The table below lists the band gaps of 6 crystals that contain antimony, calculated with LDA (VWN) in FLEUR. All structures used here were relaxed beforehand with PBEsol. The mean atomic mass was obtained from the formula and not from the calculations.

| crystal | mean atomic mass (u) | band gap (eV) |
|---|---|---|
| Na9SbP2 (Immm) | 32.55 | 0.43 |
| BaSb2O6 (P-31m) | 52.98 | 2.95 |
| Ca3Sb2 (P-3m1) | 72.75 | 0.36 |
| MnPd2Sb (Heusler) | 97.38 | 0.00 |
| AlIn2Sb3 (P-3m1) | 103.65 | 0.00 |
| PdSb2 (Pa-3) | 116.65 | 0.00 |

As a rule, though not without exceptions, crystals whose band gap is larger have a lower mean atomic mass. Not all crystals follow this pattern. The band gap is larger for BaSb2O6 (2.95 eV) than for Na9SbP2 (0.43 eV), whereas the mean atomic mass of BaSb2O6 (52.98 u) is higher than that of Na9SbP2 (32.55 u).